Below are calculated values of band gap and ionisation energy for 10 films with (001) faces. All calculations used HSE06@PBE in GPAW. Structural relaxation was done separately, with r2SCAN, prior to these calculations.

| crystal | crystal structure | film | band gap (eV) | ionisation energy (eV) |
|---|---|---|---|---|
| NaBF4(001) | Cmcm | 3.4 Å | 9.637 | 10.95 |
| MgF2(001) | rutile | 6.0 Å | 8.435 | 10.08 |
| SiGeO4(001) | C2 | 12.7 Å | 5.048 | 9.43 |
| TaAlO4(001) | P2/c | 4.9 Å | 4.590 | 7.97 |
| ZnS(001) | P4_2/mnm | 7.6 Å | 3.763 | 6.98 |
| CsI3(001) | Pnma | 5.2 Å | 2.989 | 6.67 |
| BaO2(001) | I4/mmm | 6.8 Å | 4.221 | 5.71 |
| NaH(001) | rock salt | 21.5 Å | 4.090 | 4.91 |
| Li9Bi2Sb(001) | Immm | 14.0 Å | 1.280 | 4.11 |
| YN(001) | rock salt | 14.6 Å | 1.327 | 3.94 |

The ionisation energy and the band gap tend to rise together. Where the ionisation energy is higher, the band gap is mostly larger. Compare ZnS(001) and BaO2(001). The ionisation energy is 6.98 eV for ZnS(001) and 5.71 eV for BaO2(001), and the band gap is 3.763 eV for ZnS(001) and 4.221 eV for BaO2(001). The crystal with the higher ionisation energy thus has the smaller band gap, against the tendency. The band gap ranges from 1.280 eV for Li9Bi2Sb(001) to 9.637 eV for NaBF4(001).